In this exercise we work with 7 crystals of space group Ccce, whose lattice parameter a and density were computed at the SevenNet-l3i5 level in SevenNet. Only the mean atomic mass was obtained without calculation, simply from the formula.

| crystal | mean atomic mass (u) | a (Å) | density (g/cm³) |
|---|---|---|---|
| PtSi4 | 61.5 | 5.57 | 6.5 |
| Sr3Ir2O7 | 63.3 | 5.57 | 7.7 |
| In4Ni | 103.6 | 6.21 | 7.4 |
| PdSn4 | 116.3 | 6.56 | 7.8 |
| PtSn4 | 134.0 | 6.50 | 9.0 |
| AuSn4 | 134.4 | 6.69 | 8.5 |
| AuPb4 | 205.2 | 6.91 | 11.5 |

The 3 crystals that contain tin have a mean lattice parameter a of 6.58 Å. The others average 6.07 Å. Mean atomic mass and lattice parameter a tend to move together here, a higher mean atomic mass mostly coming with a larger lattice parameter a. Against the tendency, PtSn4 combines a higher mean atomic mass than PdSn4 (134.0 u against 116.3 u) with a lattice parameter a that is smaller (6.50 Å against 6.56 Å).